Worked example: mean nearest-neighbour distance and density of crystals of space group Cc

The table below lists the mean nearest-neighbour distance and density of 12 crystals of space group Cc, all calculated with PBEsol in the unnamed code.

| crystal | mean nearest-neighbour distance (Å) | density (g/cm³) |
|---|---|---|
| Ga2S3 | 2.25 | 3.7 |
| ZnSnAsP | 2.42 | 5.1 |
| ZrSiN2O | 1.73 | 3.5 |
| PdPt3Si4 | 2.42 | 11.3 |
| HfSiN2O | 1.73 | 5.5 |
| In2Se3 | 2.59 | 5.4 |
| ZnCd2Te3 | 2.69 | 5.8 |
| ZnHg2Te3 | 2.69 | 7.3 |
| Cu2SiSe3 | 2.32 | 5.4 |
| MgZnTeSe | 2.53 | 4.5 |
| SiSnN2O | 1.74 | 4.3 |
| TiSiN2O | 1.71 | 2.8 |

In most rows, the mean nearest-neighbour distance is larger when the density is higher. This is a tendency rather than a strict rule. An exception appears with HfSiN2O and MgZnTeSe. Although HfSiN2O has the higher density (5.5 g/cm³ against 4.5 g/cm³), its mean nearest-neighbour distance of 1.73 Å is smaller than the 2.53 Å of MgZnTeSe.

The mean density is 4.0 g/cm³ for the 4 crystals that contain nitrogen and 6.1 g/cm³ for those that do not. If we sort by density, PdPt3Si4 comes out on top with 11.3 g/cm³ and TiSiN2O ends up last with 2.8 g/cm³. Look at HfSiN2O next to In2Se3: a density of 5.5 g/cm³ against 5.4 g/cm³ is hardly a difference, but a mean nearest-neighbour distance of 1.73 Å against 2.59 Å clearly is.